### Computed mean nearest-neighbour distance and minimum direct gap for crystals that contain sulfur

So we have 10 crystals that contain sulfur. For each, the table shows the mean nearest-neighbour distance and minimum direct gap, calculated with r2SCAN+D3(BJ)+SOC. The code was the unnamed code.

```
crystal      structure  mean nearest-neighbour distance (Å)  minimum direct gap (eV)
Mg4Se3S            R3m                                2.512                      3.3
ZnS        zinc blende                                2.322                      2.8
WS2                R3m                                2.404                      1.7
Al4TeSeS2         P3m1                                2.435                      1.5
WMoS4            P-3m1                                2.402                      1.4
Bi2SO2            Pnnm                                2.358                      1.4
Hf2SeS3             Cm                                2.557                      1.1
Cd4Se3S            R3m                                2.598                      1.0
Ga4TeSeS2         P3m1                                2.428                      0.5
Cu2HgGeS4        I-42m                                2.292                      0.4
```

Compare the mean nearest-neighbour distance with the minimum direct gap. There's no clear pattern in this table. Which crystal has the largest minimum direct gap? That's Mg4Se3S, at 3.3 eV. The smallest belongs to Cu2HgGeS4, at 0.4 eV. We cannot tell from these calculations whether each crystal can actually be made. Some exist only on paper.